### Crystals of four elements: density and Debye temperature

The table lists density and Debye temperature for 8 crystals of four elements. All values were calculated with SevenNet-0 in SevenNet.

```
crystal     structure  density (g/cm³)  elastic Debye temperature (K)
AlGaTlSb3        Imm2            5.569                          160.2
MgZn2CdSe4         Cm            4.658                          222.0
AlAu2PbO4       P-3m1           10.075                          231.4
Ti2CoRuSb2        R3m            7.500                          246.9
Nb2MnCoSb2        R3m            8.398                          254.7
AlB2BiO6           C2            3.985                          265.6
Zr2HfTiSi8         Cm            5.420                          411.0
Ba2TaAlO6       Fm-3m            7.340                          467.3
```

Knowing the density of a crystal here says little about its Debye temperature. The highest density belongs to AlAu2PbO4, at 10.075 g/cm³. The lowest belongs to AlB2BiO6, at 3.985 g/cm³. These are calculated crystals. Some have not been made and exist only on paper. The calculations do not show which can be.